# Bulk modulus, shear modulus, maximum zone-centre phonon frequency without LO shift and minimum direct gap computed for crystals of three elements

This entry recorded the bulk modulus, shear modulus, maximum zone-centre phonon frequency without LO shift and minimum direct gap of 9 crystals of three elements. All values were calculated at the PBEsol level with VASP 6.6.1.

| crystal | bulk modulus (GPa) | shear modulus (GPa) | max. phonon at Γ, no LO shift (cm⁻¹) | minimum direct gap (eV) |
|---|---|---|---|---|
| Sc3GaN4 (I4/mmm) | 210.53 | 145.41 | 556.8 | 0.44 |
| PbTiO3 (cubic perovskite) | 190.00 | 98.77 | 486.6 | 1.56 |
| ZrRuTe (half-Heusler) | 155.85 | 66.58 | 216.1 | 1.17 |
| Ba2ZrO4 (I4/mmm) | 117.24 | 60.04 | 531.4 | 3.17 |
| HfSnS4 (P2_1) | 80.60 | 29.71 | 379.3 | 0.86 |
| Ti2CN4 (P-3m1) | 184.35 | 27.56 | 2097.0 | 1.38 |
| CaTlF3 (cubic perovskite) | 57.45 | 25.37 | 420.4 | 4.33 |
| NaLiBr2 (P4/mmm) | 24.56 | 14.59 | 190.1 | 4.37 |
| K5ICl4 (R-3m) | 16.99 | 9.14 | 188.6 | 3.53 |

Crystals with a higher bulk modulus tended to have a higher maximum zone-centre phonon frequency without LO shift as well. An exception was ZrRuTe: its bulk modulus of 155.85 GPa was higher than the 57.45 GPa of CaTlF3, yet its maximum zone-centre phonon frequency without LO shift, 216.1 cm⁻¹, was lower than that of CaTlF3, 420.4 cm⁻¹. The highest maximum zone-centre phonon frequency without LO shift was calculated for Ti2CN4, at 2097.0 cm⁻¹, and the lowest maximum zone-centre phonon frequency without LO shift for K5ICl4, at 188.6 cm⁻¹.